# Calculated density and volume per atom for crystals of space group P6_3/mmc

Below are 9 crystals of space group P6_3/mmc. For each one, the table gives density and volume per atom. The values come from PBE calculations in GPAW 26.7.0. With PBE, volumes tend to come out slightly too large. Densities are then slightly too low.

| crystal | density (g/cm³) | volume per atom (Å³) |
|---|---|---|
| Ti3AlC2 | 4.217 | 12.77 |
| YTiO3 | 4.766 | 12.88 |
| Hf2SN2 | 9.602 | 14.42 |
| Ta2V3Si | 10.137 | 14.82 |
| MnGaPt | 11.727 | 15.09 |
| OsSi | 10.280 | 17.63 |
| MgZn | 4.096 | 18.18 |
| LiHgSn | 7.720 | 23.39 |
| SnP | 4.745 | 26.19 |

The density ranges from 4.096 g/cm³ for MgZn to 11.727 g/cm³ for MnGaPt. In this table, density and volume per atom show no clear relation. To get the density, divide the mean atomic mass by the volume per atom. In u and Å³, the result times 1.6605 is the density in g/cm³. Compare YTiO3 and SnP. The density is almost equal (4.766 g/cm³, 4.745 g/cm³). The volume per atom is not (12.88 Å³, 26.19 Å³).